## Table of density and minimum optical phonon frequency for crystals of space group P-4m2

We calculate the density and minimum optical phonon frequency of 12 crystals of space group P-4m2 with SevenNet-l3i5, using SevenNet, and collect the results in the table below.

| crystal | density (g/cm³) | min. optical phonon at Γ (cm⁻¹) |
|---|---|---|
| MnFeNi3Pt3 | 14.28 | 59.4 |
| MnCoCu3Pd3 | 9.62 | 77.3 |
| ZrHf2SnO8 | 8.27 | -46.5 |
| TiTaO4 | 7.75 | -81.1 |
| ScTaO4 | 7.45 | -148.1 |
| Mg3Ni8Pd | 6.91 | 79.8 |
| Bi2SeCl2O | 6.85 | -109.4 |
| Zr3Ti3In2C2 | 6.45 | 89.6 |
| AlGaIn2As4 | 4.88 | 51.0 |
| MgHgS2 | 4.79 | 55.2 |
| MgCdTe2 | 4.59 | 36.7 |
| TiAlAs2 | 3.83 | 61.5 |

The minimum optical phonon frequency ranges from -148.1 cm⁻¹ for ScTaO4 up to 89.6 cm⁻¹ for Zr3Ti3In2C2. If you sort by density, the minimum optical phonon frequencies come out with no clear pattern.

With densities of 6.91 g/cm³ and 6.85 g/cm³, Mg3Ni8Pd and Bi2SeCl2O are close in density, yet their minimum optical phonon frequencies (79.8 cm⁻¹ against -109.4 cm⁻¹) are clearly apart. If you average the minimum optical phonon frequency over the 4 crystals that contain oxygen, you get -96.3 cm⁻¹. For the remaining crystals you get 63.8 cm⁻¹. Look for negative values in the frequency column. The table lists imaginary frequencies as negative numbers, and any such entry means that the structure is unstable in this form. The results do not show whether all of these crystals can be made. Some are known only from calculations.